Calculated mean nearest-neighbour distance, density, bulk modulus and shear modulus of crystals that contain gold

For 10 crystals that contain gold, the mean nearest-neighbour distance, density, bulk modulus and shear modulus were calculated in the unnamed code at the r2SCAN level and are listed below. These results say nothing about whether each crystal can be made. Several of the candidates exist only on paper.

```
crystal	structure	mean nearest-neighbour distance (Å)	density (g/cm³)	bulk modulus (GPa)	shear modulus (GPa)
AuSn3	Cu3Au type	3.2559	9.41	64.85	4
LaAuSb2	P4/nmm	3.0341	9.08	71.12	26
InAg2Au	P-6m2	2.8976	11.61	89.92	21
Au3Pd	Cu3Au type	2.8768	17.20	160.75	20
AgAuSn2	P-3m1	2.8248	9.71	71.67	21
InAuPdSn	P3m1	2.7530	10.51	100.94	21
Sc2Au2GeSn	P-4m2	2.7400	8.74	103.52	49
ZnAu	CsCl type	2.7269	13.95	135.70	22
NbAu3Se2S2	Cmm2	2.4469	7.03	36.24	19
Au2BrCl	I4_1md	2.3411	7.67	16.09	2
```

As a general tendency, a higher bulk modulus goes with a higher density in this table. One exception: Sc2Au2GeSn has the higher bulk modulus (103.52 GPa against 71.67 GPa for AgAuSn2), yet its density (8.74 g/cm³) is lower than that of AgAuSn2 (9.71 g/cm³). The highest density in the table belongs to Au3Pd (17.20 g/cm³), the lowest to NbAu3Se2S2 (7.03 g/cm³).